## Band gaps across crystals of space group I-4 that contain arsenic

Below are band gaps of 10 crystals of space group I-4 that contain arsenic. None of the values is measured. They were computed in GPAW 26.7.0 with HSE06@PBE. These calculations start from structures relaxed with PBE. Mean atomic mass comes from the chemical formula, not from the calculations.

| crystal | mean atomic mass (u) | band gap (eV) |
|---|---|---|
| In5AsP4 | 77 | 0.9 |
| Al5Sb4As | 70 | 1.8 |
| Al4GaAs5 | 55 | 2.1 |
| Ga5AsP4 | 55 | 2.1 |
| Be2SiGeAs4 | 52 | 1.1 |
| Al5AsP4 | 33 | 2.3 |
| AlAsO4 | 28 | 6.2 |
| Al4As3PO16 | 26 | 6.3 |
| BAsO4 | 25 | 6.3 |
| Al2AsPO8 | 24 | 6.4 |

Sorting by band gap roughly reverses the order by mean atomic mass. The crystals with a larger band gap mostly show a lower mean atomic mass. Al4GaAs5 and Be2SiGeAs4 form an exception. Al4GaAs5 has a larger band gap (2.1 eV against 1.1 eV). Its mean atomic mass is higher all the same (55 u against 52 u). Whether each crystal can be made is not shown here. Some are purely hypothetical.